Listed below are the elastic constant C12 and longitudinal speed of sound of 12 crystals of the CsCl type, as calculated with SevenNet-0 in SevenNet.

| crystal | C12 (GPa) | longitudinal speed of sound (km/s) |
|---|---|---|
| LiGd | 25 | 3.21 |
| CaPd | 50 | 3.84 |
| GdCu | 54 | 3.35 |
| GdAg | 58 | 3.06 |
| ScAg | 72 | 3.88 |
| ScPt | 132 | 3.61 |
| NiGe | 134 | 4.13 |
| AlFe | 158 | 7.32 |
| ZrRu | 169 | 4.94 |
| TiRu | 173 | 5.78 |
| HfRu | 186 | 4.19 |
| AlIr | 226 | 4.57 |

Crystals with a higher longitudinal speed of sound tend to have a higher elastic constant C12 as well. The tendency does not hold for AlFe and HfRu. With a longitudinal speed of sound of 7.32 km/s, AlFe exceeds HfRu (4.19 km/s), but its elastic constant C12, 158 GPa, is lower than that of HfRu, 186 GPa. The 3 crystals that contain gadolinium have a mean elastic constant C12 of 46 GPa, compared with 144 GPa for the remaining crystals.